Using mBJ in VASP, the band gaps were calculated for 17 crystals of three elements, and these values make up the table below. The geometries were not relaxed as part of these calculations, but had been relaxed beforehand with rev-vdW-DF2. The column for mean atomic mass follows from the formula alone and is therefore not a calculated result.

```
crystal          mean atomic mass (u)  band gap (eV)
Ge3SO6 (P2_1/m)                    35            4.1
MgSnO2 (P2_1/m)                    44            2.5
MgSnO2 (P4/nmm)                    44            2.8
Zn3CO (R32)                        45            2.2
Sn3SO6 (P2_1/m)                    48            2.7
ZnSnO2 (P2_1/m)                    54            1.8
ZnSnO2 (P4mm)                      54            2.6
GeSnO2 (Cm)                        56            2.0
GeSnO2 (P4mm)                      56            1.0
GeSnO2 (Cmc2_1)                    56            2.0
GeSnO2 (P4/nmm)                    56            1.2
GeSnO2 (Pma2)                      56            2.3
CdSnO2 (Cm)                        66            1.0
CdSnO2 (P4/nmm)                    66            0.8
Ge2TeS (R3m)                       76            0.8
GePbO2 (Cm)                        78            1.8
NiSnI6 (R3)                       117            1.0
```

There is a tendency in the table for a larger band gap to go together with a lower mean atomic mass, even if not every crystal fits it. An example that breaks the trend is GeSnO2 (Pma2), whose band gap of 2.3 eV is larger than the 1.8 eV of ZnSnO2 (P2_1/m), but whose mean atomic mass of 56 u is higher than the 54 u of ZnSnO2 (P2_1/m). This is not the only exception, as the values for GePbO2 and GeSnO2 (P4mm) show too: at 1.8 eV, the band gap of GePbO2 is larger than the 1.0 eV of GeSnO2 (P4mm), but the mean atomic mass of GePbO2, 78 u, is higher than the 56 u of GeSnO2 (P4mm).